Computed shear modulus, bulk modulus and formation energy in crystals of space group Imm2

Shown below are 16 crystals of space group Imm2 with their shear modulus, bulk modulus and formation energy. All values were calculated with SevenNet-l3i5 using SevenNet.

| crystal | shear modulus (GPa) | bulk modulus (GPa) | formation energy (eV/atom) |
|---|---|---|---|
| NiRu5Si3Ge3 | 23.2 | 242 | −0.375 |
| Ta4Si7Ge | 86.6 | 239 | −0.355 |
| HfSiGeSnO8 | 112.7 | 218 | −2.240 |
| W4Si7Ge | 97.5 | 218 | −0.299 |
| Hf2SiSnO8 | 93.1 | 202 | −2.719 |
| CoNiPtSi6 | 24.6 | 150 | −0.434 |
| CoCu3Ag | 36.1 | 128 | 0.198 |
| ZrSi2Ge2C | 9.0 | 75 | −0.016 |
| Al2Ga3AsP4 | 38.9 | 75 | −0.498 |
| Zn3Sn2O5 | 9.1 | 73 | −1.178 |
| Ga5AsP4 | 37.2 | 70 | −0.404 |
| Zn5TeSe3S | 20.7 | 57 | −0.669 |
| Ge7Sn3 | 18.2 | 54 | 0.018 |
| LiNbSO | 19.5 | 52 | −1.597 |
| Mg2Hg3Se5 | 13.8 | 42 | −0.598 |
| MoSnTe2S2 | 6.4 | 16 | −0.367 |

On the whole, the bulk modulus and the shear modulus rise together: where the bulk modulus is higher, the shear modulus is mostly higher too. NiRu5Si3Ge3 and Hf2SiSnO8 go against this tendency. The bulk modulus of NiRu5Si3Ge3 is higher (242 GPa against 202 GPa), while its shear modulus is lower: 23.2 GPa against 93.1 GPa. NiRu5Si3Ge3 and Ta4Si7Ge have nearly the same bulk modulus (242 GPa and 239 GPa) but clearly different values of the shear modulus: 23.2 GPa and 86.6 GPa. Whether every one of these crystals can actually be made is not something these calculations reveal. Some are known only on paper.